Formation energy, mean nearest-neighbour distance and elastic constant C33 in a set of crystals that contain indium

The table below lists the formation energy, mean nearest-neighbour distance and elastic constant C33 of 13 crystals that contain indium, all calculated with PET-MAD-S 1.6 in UPET.

| crystal | formation energy (eV/atom) | mean nearest-neighbour distance (Å) | C33 (GPa) |
|---|---|---|---|
| InAg4Ge (P-6m2) | 0.11 | 2.778 | 138.97 |
| GaIn2As2P (P3m1) | -0.37 | 2.513 | 123.63 |
| InCuSe2 (P3m1) | -0.49 | 2.475 | 104.20 |
| ScInN2 (R3m) | -0.99 | 2.120 | 234.10 |
| Na2InBC2 (P-6m2) | 0.85 | 2.230 | 89.86 |
| In2AuSb3 (P-3m1) | -0.02 | 2.904 | 61.04 |
| LuScInN3 (I4mm) | -1.42 | 2.268 | 322.02 |
| Al3Ga4InAs8 (P3m1) | -0.48 | 2.466 | 141.60 |
| Al2GaIn2N5 (R3m) | -0.73 | 1.950 | 374.81 |
| Li4InGe (P-6m2) | -0.26 | 2.641 | 82.65 |
| GaIn3Sb4 (R3m) | -0.22 | 2.769 | 86.26 |
| InCuPdBi (P3m1) | -0.17 | 2.674 | 125.53 |
| Sc2InN3 (P4/mmm) | -1.44 | 2.245 | 332.94 |

The highest elastic constant C33 belongs to Al2GaIn2N5 (374.81 GPa). The lowest elastic constant C33 belongs to In2AuSb3 (61.04 GPa). The formation energy and the elastic constant C33 mostly move in opposite directions here. The tendency does not hold everywhere. Compare InAg4Ge and Li4InGe: the formation energy is 0.11 eV/atom for InAg4Ge and -0.26 eV/atom for Li4InGe, while the elastic constant C33 is 138.97 GPa for InAg4Ge and 82.65 GPa for Li4InGe, so the elastic constant C33 of InAg4Ge is higher. The 4 crystals that contain nitrogen have a mean elastic constant C33 of 315.97 GPa, the others one of 105.97 GPa.